# Crystals of two elements: elastic constant C11, density and elastic constant C12

Listed below are 10 crystals of two elements together with their elastic constant C11, density and elastic constant C12, as calculated in CP2K at the rev-vdW-DF2 level.

```json
[
  {"crystal": "NaF (rock salt)", "C11 (GPa)": 102.5, "density (g/cm³)": 2.8, "C12 (GPa)": 12.24},
  {"crystal": "GaN (zinc blende)", "C11 (GPa)": 251.9, "density (g/cm³)": 5.9, "C12 (GPa)": 133.54},
  {"crystal": "WSe3 (P4/nmm)", "C11 (GPa)": 70.2, "density (g/cm³)": 5.1, "C12 (GPa)": 44.95},
  {"crystal": "InN (rock salt)", "C11 (GPa)": 264.2, "density (g/cm³)": 8.1, "C12 (GPa)": 109.58},
  {"crystal": "HfOs (CsCl type)", "C11 (GPa)": 422.6, "density (g/cm³)": 18.1, "C12 (GPa)": 133.41},
  {"crystal": "OsSi (CsCl type)", "C11 (GPa)": 574.0, "density (g/cm³)": 14.0, "C12 (GPa)": 145.38},
  {"crystal": "YP (rock salt)", "C11 (GPa)": 214.9, "density (g/cm³)": 4.4, "C12 (GPa)": 27.11},
  {"crystal": "YN (rock salt)", "C11 (GPa)": 333.4, "density (g/cm³)": 5.8, "C12 (GPa)": 83.21},
  {"crystal": "GeSn (wurtzite)", "C11 (GPa)": 84.1, "density (g/cm³)": 5.3, "C12 (GPa)": 28.13},
  {"crystal": "SiGe (R-3m)", "C11 (GPa)": 153.6, "density (g/cm³)": 3.8, "C12 (GPa)": 37.59}
]
```

The highest density in the table belongs to HfOs, at 18.1 g/cm³, and the lowest to NaF, at 2.8 g/cm³. The density and the elastic constant C12 tend to rise together: a higher density mostly goes with a higher elastic constant C12. One case running against this is InN, whose density (8.1 g/cm³) exceeds that of GaN (5.9 g/cm³) while its elastic constant C12 (109.58 GPa) is lower than that of GaN (133.54 GPa).